Calculated density of states near the Fermi level and mean nearest-neighbour distance of films with (111) faces

We compute the density of states near the Fermi level and mean nearest-neighbour distance of 11 films with (111) faces with PBE, using SIESTA, and collect the results in the table below.

| crystal | crystal structure | film | DOS within 0.2 eV of the Fermi level (states/eV per atom) | mean nearest-neighbour distance (Å) |
|---|---|---|---|---|
| Mg3Sc(111) | Cu3Au type | 5.2 Å | 1.37 | 2.988 |
| Au(111) | fcc | 9.6 Å | 0.30 | 2.942 |
| Au3Pd2(111) | – | 12 Å, Pd at the surface | 0.55 | 2.849 |
| Al(111) | fcc | 9.3 Å | 0.48 | 2.843 |
| In2Pt(111) | antifluorite | 18.7 Å | 0.45 | 2.811 |
| Cu(111) | – | 10 Å, Cu at the surface | 0.31 | 2.522 |
| Ni2Cu3(111) | – | 10 Å, Ni at the surface | 1.00 | 2.506 |
| Ti2Ni(111) | – | 10 Å, Ti at the surface | 1.76 | 2.503 |
| MnNi3(111) | Cu3Au type | 6.2 Å | 1.17 | 2.484 |
| Ti4Ni3W2(111) | – | 10 Å, W at the surface | 1.24 | 2.447 |
| NiSi2(111) | fluorite | 9.4 Å | 0.36 | 2.338 |

The mean nearest-neighbour distance and the density of states near the Fermi level show no clear relation in this table. The density of states near the Fermi level ranges from 0.30 states/eV per atom for Au(111) to 1.76 states/eV per atom for Ti2Ni(111).